Calculated minimum direct gap and ionisation energy for films with (11-20) faces that contain arsenic

This table gives calculated values of the minimum direct gap and ionisation energy for 16 films with (11-20) faces that contain arsenic. All calculations were carried out with PBEsol in GPAW 26.7.0.

```
crystal	crystal structure	film	minimum direct gap (eV)	ionisation energy (eV)
K4ZnAs2(11-20)	R-3m	8.5 Å	0.27	2.890
BaAgAs(11-20)	P6_3/mmc	9.1 Å	0.45	3.406
SrCd2SbAs(11-20)	–	9 Å, As at the surface	0.45	3.782
Ga2In2SbAsN2(11-20)	–	7 Å, Sb at the surface	0.44	4.293
Ga2In2AsPN2(11-20)	–	7 Å, P at the surface	0.47	4.554
In2AsN(11-20)	R3m	7.7 Å	0.50	4.838
InAs(11-20)	wurtzite	12.9 Å	0.71	4.977
AlGaInAs3(11-20)	P3m1	10.3 Å	1.08	5.061
Al2SbAs(11-20)	P3m1	8.4 Å	1.30	5.186
InBAs2(11-20)	P3m1	3.8 Å	0.90	5.213
ZnSiSbAs(11-20)	R3m	4.1 Å	0.93	5.233
AlGa4As5(11-20)	R3m	4.0 Å	1.75	5.335
AlInAsP(11-20)	R3m	8.2 Å	1.55	5.383
Al2Ga2InAs5(11-20)	R3m	4.1 Å	1.82	5.389
GaBAs2(11-20)	R3m	3.7 Å	1.42	5.516
Al3AsP2(11-20)	P3m1	7.8 Å	1.36	5.624
```

- There is a general tendency for the minimum direct gap to rise with the ionisation energy: a higher ionisation energy mostly goes with a larger minimum direct gap.
- The trend does not hold everywhere. Compare Al3AsP2(11-20) and AlGa4As5(11-20), with an ionisation energy of 5.624 eV and 5.335 eV respectively. Although Al3AsP2(11-20) has the higher ionisation energy, its minimum direct gap of 1.36 eV is smaller than the 1.75 eV found for AlGa4As5(11-20).
- InBAs2(11-20) likewise does not follow the trend when set against AlGaInAs3(11-20). Its ionisation energy is higher (5.213 eV versus 5.061 eV), whereas its minimum direct gap is smaller (0.90 eV versus 1.08 eV).
- The 6 crystals that contain aluminium have a mean minimum direct gap of 1.48 eV, compared with 0.65 eV for the others.